**Bulk modulus and mean nearest-neighbour distance of crystals of space group R-3m**

The bulk modulus and mean nearest-neighbour distance of 19 crystals of space group R-3m in this table come from PET-OMat-S calculations in UPET.

```json
[
  {"crystal": "LaGe2BiO6", "bulk modulus (GPa)": 62.2, "mean nearest-neighbour distance (Å)": 2.05},
  {"crystal": "Cs2ZrNi3F12", "bulk modulus (GPa)": 43.5, "mean nearest-neighbour distance (Å)": 2.12},
  {"crystal": "Ta2CrC2", "bulk modulus (GPa)": 227.0, "mean nearest-neighbour distance (Å)": 2.13},
  {"crystal": "Hf3Mo2N5", "bulk modulus (GPa)": 268.2, "mean nearest-neighbour distance (Å)": 2.21},
  {"crystal": "Sc2CN", "bulk modulus (GPa)": 177.8, "mean nearest-neighbour distance (Å)": 2.29},
  {"crystal": "FeCoSi4", "bulk modulus (GPa)": 130.8, "mean nearest-neighbour distance (Å)": 2.33},
  {"crystal": "Cr3AlCd2S8", "bulk modulus (GPa)": 80.0, "mean nearest-neighbour distance (Å)": 2.44},
  {"crystal": "CrAl3Cd2S8", "bulk modulus (GPa)": 81.1, "mean nearest-neighbour distance (Å)": 2.45},
  {"crystal": "TiPdSi4", "bulk modulus (GPa)": 114.4, "mean nearest-neighbour distance (Å)": 2.48},
  {"crystal": "LaCu2Si", "bulk modulus (GPa)": 85.1, "mean nearest-neighbour distance (Å)": 2.59},
  {"crystal": "Li4BrCl3", "bulk modulus (GPa)": 29.4, "mean nearest-neighbour distance (Å)": 2.61},
  {"crystal": "Ta6V7", "bulk modulus (GPa)": 182.2, "mean nearest-neighbour distance (Å)": 2.63},
  {"crystal": "Cu3Pb", "bulk modulus (GPa)": 89.0, "mean nearest-neighbour distance (Å)": 2.64},
  {"crystal": "MnIn2FeCu4", "bulk modulus (GPa)": 107.9, "mean nearest-neighbour distance (Å)": 2.64},
  {"crystal": "In2FeCu4W", "bulk modulus (GPa)": 131.7, "mean nearest-neighbour distance (Å)": 2.65},
  {"crystal": "Cu2AgPt", "bulk modulus (GPa)": 149.3, "mean nearest-neighbour distance (Å)": 2.68},
  {"crystal": "Ge5Se4S", "bulk modulus (GPa)": 51.3, "mean nearest-neighbour distance (Å)": 2.80},
  {"crystal": "La2AlPt3", "bulk modulus (GPa)": 118.0, "mean nearest-neighbour distance (Å)": 2.85},
  {"crystal": "EuPbTe2", "bulk modulus (GPa)": 36.5, "mean nearest-neighbour distance (Å)": 3.29}
]
```

No clear trend links the mean nearest-neighbour distance to the bulk modulus in these crystals. The bulk modulus is highest for Hf3Mo2N5, at 268.2 GPa, and lowest for Li4BrCl3, at 29.4 GPa. Whether each of these crystals can be made is beyond what these calculations show. Some are known only on paper.